Here we look at 12 point defects in crystals that contain antimony. Their density of states near the Fermi level and substitution energy, given in the table, come from calculations with PBEsol carried out in GPAW.

```
crystal      crystal structure                                                                defect  DOS within 0.4 eV of the Fermi level (states/eV per atom)  substitution energy (eV)
NbCoSb            half-Heusler                                            As-doped, cell of 24 atoms                                                       1.01                     -0.42
CaCuSb                P6_3/mmc                                            Se-doped, cell of 24 atoms                                                       0.35                     -0.18
BeAuSb                  P6_3mc                                            Mg-doped, cell of 24 atoms                                                       0.20                      0.03
Sb                        R-3m  Sn-doped, +1.5% biaxial strain in the (0001) plane, cell of 32 atoms                                                       0.29                      0.05
AgAuSb                  P4/nmm                                            Ni-doped, cell of 24 atoms                                                       0.35                      0.14
Cu3SbSe4                 I-42m                                            Pd-doped, cell of 32 atoms                                                       0.43                      0.34
AlBSb2                     R3m                                            Hg-doped, cell of 28 atoms                                                       0.16                      0.59
CoSbS                   Pmn2_1                                            Bi-doped, cell of 24 atoms                                                       0.28                      0.60
Ga2SbAs                    R3m                                            Ge-doped, cell of 28 atoms                                                       0.13                      0.74
MgZrSb2                   R-3m                                            Sn-doped, cell of 28 atoms                                                       0.49                      0.89
SrMgCuSb2                 P3m1                                            Si-doped, cell of 30 atoms                                                       0.48                      1.40
AlGa5Sb3As3                 R3                                            Fe-doped, cell of 24 atoms                                                       0.25                      1.74
```

The density of states near the Fermi level ranges from 0.13 states/eV per atom for Ge-doped Ga2SbAs up to 1.01 states/eV per atom for As-doped NbCoSb. No clear connection between the density of states near the Fermi level and the substitution energy can be read from these values.